The table lists the surface energy, ionisation energy, mean nearest-neighbour distance and band gap of 14 films that contain selenium, calculated with LDA in SIESTA.

```
crystal	crystal structure	film	surface energy (J/m²)	ionisation energy (eV)	mean nearest-neighbour distance (Å)	band gap (eV)
MgZnSeS(11-20)	P3m1	4.0 Å	0.53	6.490	2.325	3.32
Zn2SeS(11-20)	P3m1	3.9 Å	0.52	6.462	2.283	3.28
ZnSe(11-20)	wurtzite	6.0 Å	0.57	6.062	2.396	2.58
MgZnSe2(10-10)	P6_3mc	3.6 Å	0.52	6.005	2.404	2.68
CdSe(110)	zinc blende	10.8 Å	0.48	5.926	2.593	1.31
CdHgSeS(11-20)	P3m1	4.2 Å	0.40	5.856	2.476	2.08
GeSnSe2(110)	Cmc2_1	4.2 Å	0.34	5.813	2.639	1.51
Cd2TeSe(11-20)	P3m1	6.7 Å	0.38	5.798	2.635	1.81
ZnHg2Te2Se(100)	Imm2	8.8 Å	0.32	5.328	2.613	0.91
GeSnTeSe(11-20)	R3m	8.3 Å	0.46	4.836	2.700	0.65
Bi2SeO2(101)	I4/mmm	7.5 Å	0.75	4.820	2.342	1.54
Pb2SeS(100)	P4/nmm	6.4 Å	0.67	4.602	2.718	0.38
MgPbTeSe(11-20)	R3m	6.4 Å	0.70	4.589	2.744	0.44
SrSe(110)	rock salt	6.6 Å	1.03	3.457	3.027	1.03
```

The ionisation energy ranges from 3.457 eV for SrSe(110) to 6.490 eV for MgZnSeS(11-20). In most cases, a crystal with a larger band gap also shows a higher ionisation energy.

The tendency does not hold for Cd2TeSe(11-20) and CdSe(110). Although Cd2TeSe(11-20) has a larger band gap (1.81 eV against 1.31 eV), its ionisation energy is lower than that of CdSe(110) (5.798 eV against 5.926 eV). On average, the ionisation energy is 6.069 eV for the 5 crystals that contain zinc and 5.077 eV for the rest.